# Calculated density and volume per atom for crystals of space group Cm that contain phosphorus

For 13 crystals of space group Cm that contain phosphorus, the table gives the density and volume per atom as calculated in the unnamed plane-wave code at the r2SCAN level. The mean atomic mass was obtained from the formula and is not an output of the runs.

```
crystal,mean atomic mass (u),density (g/cm³),volume per atom (Å³)
Nb4As3P,78.42,7.58,17.17
Ge2SnPbAs2P2,85.37,6.45,21.99
In5AsP2N2,73.90,5.68,21.59
Ag10P2S8I3Cl,75.55,5.37,23.36
In5Sb2AsP2,95.45,5.32,29.80
AlIn3P2N2,57.68,5.05,18.95
Ga6As3P2N,59.92,5.04,19.74
GaIn3AsP3,72.75,4.84,24.98
Ga2In2AsP3,67.12,4.75,23.46
AlGa3As2P2,55.99,4.32,21.53
GaAlP2,39.66,3.17,20.76
Na4Mg4Sb3P,48.79,2.67,30.36
Al5BP6,27.63,2.43,18.88
```

Compared pair by pair, the crystal whose mean atomic mass is higher usually has the higher density too. In5Sb2AsP2 and Nb4As3P go against this tendency. In5Sb2AsP2 has the higher mean atomic mass (95.45 u against 78.42 u), yet its density is lower: 5.32 g/cm³ against 7.58 g/cm³. Comparing In5Sb2AsP2 with Nb4As3P, the heavier atoms point to a higher density for In5Sb2AsP2. The larger volume per atom of In5Sb2AsP2, 29.80 Å³ against 17.17 Å³, reverses this and makes In5Sb2AsP2 the less dense crystal. GaIn3AsP3 is another exception: it has the higher mean atomic mass (72.75 u against 57.68 u for AlIn3P2N2), yet its density is lower (4.84 g/cm³ against 5.05 g/cm³). GaIn3AsP3 is less dense than AlIn3P2N2 even though its atoms are heavier. The reason is the room its atoms take up, with a volume per atom of 24.98 Å³ against 18.95 Å³. The mean density is 5.50 g/cm³ among the 8 crystals that contain arsenic and 3.74 g/cm³ among the rest.